### Change in volume per atom, distance to the site's neighbours and density of states near the Fermi level of zinc-doped crystals

Here we look at 15 zinc-doped crystals. Their change in volume per atom, distance to the site's neighbours and density of states near the Fermi level were calculated in the unnamed plane-wave code with PBEsol, and the table below shows the results.

```
crystal	crystal structure	defect	change in volume (%)	mean distance to neighbours (Å)	DOS within 0.4 eV of the Fermi level (states/eV per atom)
Ni7Au	Fm-3m	Zn-doped, cell of 32 atoms	-1.5	2.457	1.5
LiMg7	P-6m2	Zn-doped, +0.5% biaxial strain in the (0001) plane, cell of 24 atoms	-1.2	3.098	0.4
Ga5Pd	I4/mcm	Zn-doped, cell of 24 atoms	-0.7	2.513	0.3
Th2Ga	I4/mcm	Zn-doped, cell of 24 atoms	-0.4	3.088	1.1
MgB2	P6/mmm	Zn-doped, cell of 72 atoms	-0.3	2.479	0.2
Ti6AlInC2	P4/mmm	Zn-doped, cell of 40 atoms	-0.2	2.902	0.7
ScAl	R-3m	Zn-doped, +4.5% biaxial strain in the (111) plane, cell of 32 atoms	-0.1	2.946	0.6
HfGaNi	P-62m	Zn-doped, cell of 27 atoms	-0.1	2.520	0.4
ZrAl2Ga	I4/mmm	Zn-doped, cell of 36 atoms	0.0	2.904	0.4
Ru	fcc	Zn-doped, cell of 27 atoms	0.1	2.709	1.0
TiGe2	Fddd	Zn-doped, cell of 36 atoms	0.1	2.752	0.4
Sc5Co4Ni	P4/mmm	Zn-doped, cell of 40 atoms	1.2	2.733	0.6
Ni8Si3Ge	Pm	Zn-doped, cell of 24 atoms	1.6	2.575	0.4
TiNiSi2	Pmmm	Zn-doped, cell of 32 atoms	1.7	2.678	0.5
FeHO2	Pmn2_1	Zn-doped, cell of 32 atoms	2.6	2.030	0.5
```

For this set of crystals, the distance to the site's neighbours neither rises nor falls in any recognisable way with the density of states near the Fermi level. The distance to the site's neighbours ranges from 2.030 Å for Zn-doped FeHO2 up to 3.098 Å for Zn-doped LiMg7. Averaged over the 3 crystals that contain aluminium, the distance to the site's neighbours comes to 2.917 Å, compared with 2.636 Å for the rest of the table.